For this exercise we calculated the estimated Vickers hardness, Debye temperature and Poisson's ratio of 11 crystals that contain indium with MACE-MPA-0, using MACE 0.3.16, and collected the results in the table.

| crystal | estimated Vickers hardness (GPa) | elastic Debye temperature (K) | Poisson's ratio |
|---|---|---|---|
| In8As4P3N (R3m) | 3.56 | 238.55 | 0.33 |
| In4SbAs2P (Pmm2) | 3.06 | 210.98 | 0.33 |
| AlIn5P6 (Cm) | 4.73 | 306.59 | 0.31 |
| Al2In2SbAs3 (Amm2) | 3.69 | 250.53 | 0.31 |
| GaIn6P7 (R3) | 4.55 | 292.25 | 0.31 |
| AlGaIn4Sb6 (Pm) | 2.93 | 197.62 | 0.31 |
| Ga2In4Sb2AsP3 (Cm) | 3.69 | 242.15 | 0.31 |
| Ga2In2SbP3 (Cmm2) | 4.34 | 278.44 | 0.30 |
| Ga3In2P5 (R3m) | 5.32 | 335.53 | 0.29 |
| Al2Ga3InP6 (C2) | 6.24 | 403.80 | 0.29 |
| AlGa2InSb4 (Cm) | 3.54 | 226.07 | 0.29 |

Compare the Debye temperature with the estimated Vickers hardness: where one is higher, the other is usually higher too. The Debye temperature is highest for Al2Ga3InP6, at 403.80 K, and lowest for AlGaIn4Sb6, at 197.62 K.